## Computed band gaps for crystals of three elements

For 14 crystals of three elements, the table lists band gaps. These are calculated values, obtained with r2SCAN0 in the unnamed plane-wave code. Bear in mind that the structures were relaxed with a different method, r2SCAN, before these runs. The mean atomic mass follows from the formula alone and needs no calculation of this kind.

<table>
<tr><th>crystal</th><th>structure</th><th>mean atomic mass (u)</th><th>band gap (eV)</th></tr>
<tr><td>InCuSe2</td><td>I-42d</td><td>84.1</td><td>1.62</td></tr>
<tr><td>Zr3TiSe8</td><td>Pmm2</td><td>79.4</td><td>2.04</td></tr>
<tr><td>MgBi2O6</td><td>P4_2/mnm</td><td>59.8</td><td>2.09</td></tr>
<tr><td>Ga3AlAs4</td><td>P3m1</td><td>67.0</td><td>2.40</td></tr>
<tr><td>Na3V6N11</td><td>P4bm</td><td>26.4</td><td>2.40</td></tr>
<tr><td>Zn3CdO4</td><td>R3m</td><td>46.6</td><td>2.59</td></tr>
<tr><td>Zr3TiS8</td><td>Pmm2</td><td>48.2</td><td>2.67</td></tr>
<tr><td>HfSiS4</td><td>I4_1/amd</td><td>55.8</td><td>3.59</td></tr>
<tr><td>CaZn3O4</td><td>R3m</td><td>37.5</td><td>3.64</td></tr>
<tr><td>MgZn3O4</td><td>R3m</td><td>35.6</td><td>3.84</td></tr>
<tr><td>MgZn4O5</td><td>C2/m</td><td>36.6</td><td>4.42</td></tr>
<tr><td>SrSiO3</td><td>cubic perovskite</td><td>32.7</td><td>6.09</td></tr>
<tr><td>LiNbO3</td><td>R-3</td><td>29.6</td><td>6.58</td></tr>
<tr><td>LiTaO3</td><td>R-3</td><td>47.2</td><td>7.19</td></tr>
</table>

- The band gap ranges from 1.62 eV for InCuSe2 up to 7.19 eV for LiTaO3.
- If you compare two crystals, the one with the higher mean atomic mass usually has the smaller band gap.
- There are exceptions, such as LiTaO3 compared with Na3V6N11. The mean atomic mass is higher for LiTaO3, at 47.2 u rather than 26.4 u, and yet the band gap is larger, at 7.19 eV rather than 2.40 eV.
- Zn3CdO4 and LiTaO3 have almost the same mean atomic mass (46.6 u and 47.2 u), but their band gap differs clearly (2.59 eV against 7.19 eV).
- Averaged over the 8 crystals that contain oxygen, the band gap is 4.55 eV. For the others it is 2.45 eV.